Carbon-doped crystals: distance to the site's neighbours, change in volume per atom and substitution energy

Below are the calculated distance to the site's neighbours, change in volume per atom and substitution energy of 12 carbon-doped crystals. The calculations used SevenNet-0 as implemented in SevenNet.

<table>
<tr><th>crystal</th><th>crystal structure</th><th>defect</th><th>mean distance to neighbours (Å)</th><th>change in volume (%)</th><th>substitution energy (eV)</th></tr>
<tr><td>Si7Ge</td><td>R3</td><td>C-doped, cell of 32 atoms</td><td>1.96</td><td>-4.49</td><td>1.024</td></tr>
<tr><td>Si</td><td>C2/m</td><td>C-doped, cell of 32 atoms</td><td>2.00</td><td>-3.73</td><td>1.311</td></tr>
<tr><td>ZrP2S6</td><td>P4_2/m</td><td>C-doped, cell of 36 atoms</td><td>1.84</td><td>-2.83</td><td>1.876</td></tr>
<tr><td>InP</td><td>I-4m2</td><td>C-doped, −1.5% biaxial strain in the (001) plane, cell of 32 atoms</td><td>2.24</td><td>-1.61</td><td>3.334</td></tr>
<tr><td>InN</td><td>rock salt</td><td>C-doped, cell of 32 atoms</td><td>2.33</td><td>0.20</td><td>1.089</td></tr>
<tr><td>Sc3AlN4</td><td>Pmmm</td><td>C-doped, +0.75% biaxial strain in the (100) plane, cell of 32 atoms</td><td>2.21</td><td>0.50</td><td>3.499</td></tr>
<tr><td>TaNb2N3</td><td>P-6m2</td><td>C-doped, cell of 24 atoms</td><td>2.24</td><td>0.51</td><td>1.726</td></tr>
<tr><td>AlGaIn5N7</td><td>R3m</td><td>C-doped, cell of 42 atoms</td><td>2.18</td><td>0.52</td><td>2.494</td></tr>
<tr><td>YSc4N5</td><td>R-3m</td><td>C-doped, cell of 30 atoms</td><td>2.29</td><td>0.83</td><td>3.237</td></tr>
<tr><td>MgSnN2</td><td>P-6m2</td><td>C-doped, cell of 32 atoms</td><td>2.25</td><td>0.90</td><td>2.883</td></tr>
<tr><td>Sc3HfN4</td><td>Pm-3m</td><td>C-doped, cell of 32 atoms</td><td>2.26</td><td>0.95</td><td>2.321</td></tr>
<tr><td>PbO2</td><td>P4_2/mnm</td><td>C-doped, cell of 24 atoms</td><td>2.28</td><td>1.41</td><td>6.065</td></tr>
</table>

There is a general tendency for a larger distance to the site's neighbours to go with a larger change in volume per atom. A departure from this pattern is seen for C-doped InN and C-doped MgSnN2. Their distances to the site's neighbours are 2.33 Å and 2.25 Å, so C-doped InN has the larger distance to the site's neighbours, but the changes in volume per atom are 0.20 % and 0.90 %, so the change in volume per atom of C-doped InN is smaller.

The energies listed are those of neutral defects, where atoms are exchanged with the pure elements.